This table records the mean nearest-neighbour distance and Young's modulus obtained for 14 crystals that contain tungsten. All values were calculated with vdW-DF-C09 in SIESTA 5.4.2.

| crystal | structure | mean nearest-neighbour distance (Å) | Young's modulus (GPa) |
|---|---|---|---|
| WMo | CsCl type | 2.729 | 378 |
| RuW | WC type | 2.731 | 347 |
| WO3 | ReO3 type | 1.907 | 331 |
| RhW | WC type | 2.727 | 310 |
| WO3 | P6/mmm | 1.909 | 287 |
| WO3 | P4/nmm | 1.839 | 254 |
| WSO2 | P4/mmm | 2.015 | 232 |
| ZrHfW2Mo2 | Imm2 | 2.818 | 213 |
| WO3 | Cmcm | 1.823 | 181 |
| WS2O | P4/mmm | 2.116 | 165 |
| Ba2CaWO6 | I4/m | 2.143 | 135 |
| WMo3S8 | Pmm2 | 2.409 | 119 |
| W2S5O | I4/mmm | 2.175 | 116 |
| WS3 | ReO3 type | 2.327 | 115 |

Of all entries, the Young's modulus of WMo was highest (378 GPa), and that of WS3 was lowest (115 GPa). Comparing Young's modulus with mean nearest-neighbour distance for these crystals gave no clear tendency in either direction. The 5 crystals that contain sulfur had a mean Young's modulus of 149 GPa, the others one of 271 GPa.